# Mean nearest-neighbour distance, formation energy and density for a set of crystals that contain antimony

We calculated the mean nearest-neighbour distance, formation energy and density of 12 crystals that contain antimony. The method was PBEsol, and the program was Quantum ESPRESSO 7.5. The results fill the table below. One column needs no calculation. The mean atomic mass comes straight from the formula.

| crystal | mean nearest-neighbour distance (Å) | formation energy (eV/atom) | density (g/cm³) | mean atomic mass (u) |
|---|---|---|---|---|
| KBeSb (P6_3mc) | 2.7382 | -0.1197 | 3.161 | 56.6 |
| AlGa3Sb4 (P3m1) | 2.6452 | -0.1130 | 5.250 | 90.4 |
| Hf4Sb4C (I4/mmm) | 2.6144 | 0.1505 | 7.687 | 134.8 |
| In3SbP2 (P3m1) | 2.5850 | -0.1101 | 5.181 | 88.0 |
| GaIn3SbAs3 (Pmm2) | 2.5819 | -0.1611 | 5.606 | 95.1 |
| Al2GaSb2As (I-4m2) | 2.5666 | -0.1981 | 4.584 | 73.7 |
| InNi2Sb (Pmn2_1) | 2.5614 | -0.1729 | 9.164 | 88.5 |
| Al3Sb2P (I-4m2) | 2.5357 | -0.2150 | 3.792 | 59.2 |
| Al4Sb3P (Amm2) | 2.5235 | -0.1822 | 3.917 | 63.0 |
| Al4In2Sb5N (P3m1) | 2.5119 | 0.0334 | 4.839 | 80.0 |
| Al4SbAsP2 (Pmm2) | 2.4323 | -0.3871 | 3.311 | 45.8 |
| CdSb2O6 (P-31m) | 2.0434 | -1.3954 | 6.453 | 50.2 |

At the top for formation energy stands Hf4Sb4C, with 0.1505 eV/atom. At the bottom stands CdSb2O6, with -1.3954 eV/atom. Crystals with a higher mean atomic mass mostly have a higher formation energy as well. The rule is not strict, though. The tendency does not hold for GaIn3SbAs3 and Al4In2Sb5N. With 95.1 u against 80.0 u, GaIn3SbAs3 has the higher mean atomic mass, but with -0.1611 eV/atom against 0.0334 eV/atom, its formation energy is lower.